The table lists the density of states near the Fermi level and density of 15 crystals of space group Pmma, calculated with r2SCAN in GPAW. The formula, not the calculation, gives the mean atomic mass.

```
crystal	DOS within 0.2 eV of the Fermi level (states/eV per atom)	mean atomic mass (u)	density (g/cm³)
Si3C	0.07	24.07	2.58
Ti2SiGe	0.38	49.11	4.66
Si3Sn	0.08	50.74	3.63
TaNbN2	0.16	75.47	11.81
TiPd	1.04	77.14	8.27
GeSn	0.06	95.67	5.53
NbRh	0.95	97.91	10.28
AgMo	0.77	101.91	10.40
NbCd	0.73	102.66	8.98
Pb2SO	0.03	115.61	8.86
VPt	0.98	123.01	14.43
Te	0.52	127.60	6.52
NbIr	0.90	142.56	14.83
AgW	0.65	145.86	14.79
NbHg	0.78	146.75	12.77
```

NbIr has the highest density in the table (14.83 g/cm³), Si3C the lowest density (2.58 g/cm³). The density mostly follows the mean atomic mass, being higher in crystals whose mean atomic mass is higher. Against this, Te has a higher mean atomic mass than TaNbN2 (127.60 u against 75.47 u) but a lower density (6.52 g/cm³ against 11.81 g/cm³). The lower density of Te follows from its volume per atom, 32.48 Å³ against 10.61 Å³ for TaNbN2, which outweighs its heavier atoms. Crystals that contain silicon (3 in the table) average 3.62 g/cm³ in density, the remaining ones 10.62 g/cm³.